Using FLEUR and the LDA method, we computed the densities of states near the Fermi level for 10 crystals of space group C2/m, and the table gathers them in one place. These calculations start from structures that had already been relaxed, using r2SCAN rather than the method applied here. The mean atomic mass in the table is not a result of the calculations. It follows directly from the chemical formula.

```
crystal    mean atomic mass (u)  DOS within 0.2 eV of the Fermi level (states/eV per atom)
Al5Ni                        32                                                      0.385
Al5Cu                        33                                                      0.393
HfTi2MoC4                    52                                                      0.338
ZrTiW2C4                     69                                                      0.318
Ta3NbC4                      85                                                      0.341
Zn5Te3Se2                    87                                                      0.404
WAs2                        111                                                      0.396
Ni3Sn2Bi2                   119                                                      0.469
Ta4NbMo                     152                                                      1.067
NbW4Mo                      154                                                      0.421
```

Crystals with a higher mean atomic mass tend to have a higher density of states near the Fermi level as well. The tendency does not hold everywhere. Compared with Al5Ni, ZrTiW2C4 has a higher mean atomic mass (69 u against 32 u) but a lower density of states near the Fermi level (0.318 states/eV per atom against 0.385 states/eV per atom). Ta3NbC4 and Al5Cu also go against the trend. Although Ta3NbC4 has the higher mean atomic mass of the two (85 u versus 33 u), the density of states near the Fermi level of Ta3NbC4 is lower: 0.341 states/eV per atom, compared with 0.393 states/eV per atom for Al5Cu.